For 6 crystals that contain indium, the table gives the density, density of states near the Fermi level and mean nearest-neighbour distance as calculated with PBEsol in SIESTA 5.4.2.

| crystal | structure | density (g/cm³) | DOS within 0.2 eV of the Fermi level (states/eV per atom) | mean nearest-neighbour distance (Å) |
|---|---|---|---|---|
| InTl2Bi3 | P-3m1 | 10.6 | 0.534 | 3.23 |
| Al2In | CdI2 type | 4.8 | 0.425 | 2.90 |
| InAu5 | R32 | 17.1 | 0.302 | 2.90 |
| InCu5 | R32 | 9.3 | 0.292 | 2.58 |
| InAg5 | R32 | 10.3 | 0.269 | 2.89 |
| InS | Pnma | 5.2 | 0.224 | 2.59 |

The table shows a tendency for mean nearest-neighbour distance and density of states near the Fermi level to rise together. One departure is seen for InAg5, whose mean nearest-neighbour distance of 2.89 Å is larger than the 2.58 Å of InCu5, while its density of states near the Fermi level of 0.269 states/eV per atom is lower than the 0.292 states/eV per atom of InCu5. Along InCu5 0.292 states/eV per atom, InAg5 0.269 states/eV per atom, InAu5 0.302 states/eV per atom, where one element moves down its group, the density of states near the Fermi level goes up at some steps and down at others.